# Table of density, formation energy, maximum zone-centre phonon frequency without LO shift and volume per atom for crystals of space group P-62m

For this part of the report, 9 crystals of space group P-62m were calculated with PBEsol in the unnamed code, and their density, formation energy, maximum zone-centre phonon frequency without LO shift and volume per atom are given in the table.

```
crystal   density (g/cm³)  formation energy (eV/atom)  max. phonon at Γ, no LO shift (cm⁻¹)  volume per atom (Å³)
RuWSi               12.54                      −0.269                                 450.3                13.819
TiTaSi               9.24                      −0.672                                 497.8                15.388
HfMoSi              10.38                      −0.676                                 415.3                16.132
ZnGaAu              11.20                      −0.161                                 194.7                16.412
Ti5Nb                5.43                       0.059                                 273.3                16.932
ThZnIr              13.64                      −0.699                                 184.4                19.864
ThInIr              13.52                      −0.751                                 176.9                22.072
Rb5AgTe3             3.58                      −0.759                                 136.9                47.322
Cs5AgTe3             4.07                      −0.810                                 131.6                52.331
```

Crystals with a larger volume per atom tended to have a lower maximum zone-centre phonon frequency without LO shift. An exception to this was TiTaSi: its volume per atom (15.388 Å³) was larger than that of RuWSi (13.819 Å³), but its maximum zone-centre phonon frequency without LO shift (497.8 cm⁻¹) was higher than that of RuWSi (450.3 cm⁻¹). For HfMoSi and ZnGaAu, the volume per atom was nearly equal, 16.132 Å³ against 16.412 Å³, yet the maximum zone-centre phonon frequency without LO shift differed clearly, 415.3 cm⁻¹ against 194.7 cm⁻¹.